# Data set: gap between filled and empty levels and defect formation energy of point defects in crystals that contain nitrogen

Quantum ESPRESSO was used with PBE to calculate the gap between filled and empty levels and defect formation energy of the 9 point defects in crystals that contain nitrogen tabulated below.

| crystal | crystal structure | defect | gap between filled and empty levels (eV) | defect formation energy (eV) |
|---|---|---|---|---|
| Ga2AsN | P3m1 | As interstitial, cell of 33 atoms | 0.00 | 2.8 |
| SiGe5N8 | Pm | H interstitial, cell of 29 atoms | 0.00 | 2.1 |
| B2PN | R3m | P-on-B antisite (next to 3 N and 1 P), cell of 28 atoms | 0.36 | 2.3 |
| GaIn5N6 | P3m1 | In interstitial, cell of 37 atoms | 0.00 | 4.0 |
| Si5GeN8 | Pm | Ge-on-Si antisite (site 2 of 5), cell of 28 atoms | 3.91 | 2.7 |
| Ga3In5N8 | P-4 | Ga-on-In antisite (site 1 of 4), cell of 32 atoms | 0.11 | -1.0 |
| B3PN2 | Cm | B-on-P antisite (site 2 of 2), cell of 36 atoms | 0.09 | -0.1 |
| Zr3Ge3N8 | R3 | N vacancy (next to 3 Ge), cell of 27 atoms | 0.00 | 1.8 |
| Si2GeN4 | Cc | N-on-Ge antisite, cell of 28 atoms | 0.24 | 6.8 |

The N-on-Ge antisite in Si2GeN4 has the highest defect formation energy of all entries, at 6.8 eV. At the other end is the Ga-on-In antisite in Ga3In5N8, with -1.0 eV. The gap between filled and empty levels of a crystal here gives little indication of its defect formation energy. Only neutral defects are included. Their energies are for atoms exchanged with the pure elements.